For 9 crystals that contain arsenic, we calculated the volume per atom and density with PBE in CP2K 2026.2, and the results are listed in the table. The mean atomic mass in the table is not a calculated result. It follows directly from the chemical formula.

| crystal | volume per atom (Å³) | mean atomic mass (u) | density (g/cm³) |
|---|---|---|---|
| B2AsN (R3m) | 9.94 | 27.6 | 4.618 |
| Al2Ga2AsN3 (Cm) | 14.04 | 38.8 | 4.588 |
| In3B5As8 (Pm) | 19.84 | 62.4 | 5.220 |
| CuAsS (Pnma) | 20.09 | 56.8 | 4.699 |
| Si3As4 (I-43d) | 21.76 | 54.8 | 4.185 |
| GaAlAs2 (Pmc2_1) | 23.84 | 61.6 | 4.293 |
| In2BAs3 (I-4m2) | 23.89 | 77.5 | 5.389 |
| Ga5InSbAs5 (P3m1) | 25.95 | 80.0 | 5.118 |
| In2AsP (Cm) | 28.24 | 83.9 | 4.931 |

- If we sort the table by volume per atom, In2AsP comes out on top with 28.24 Å³ and B2AsN at the bottom with 9.94 Å³.
- As a rule, the crystals with a larger volume per atom also have a higher mean atomic mass, though the rule is not strict.
- Si3As4 and In3B5As8 run against this: Si3As4 has the larger volume per atom (21.76 Å³ against 19.84 Å³), yet its mean atomic mass is lower (54.8 u against 62.4 u).
- It helps to group the crystals. Those that contain indium, 4 in all, have a mean volume per atom of 24.48 Å³, while the others come to 17.93 Å³.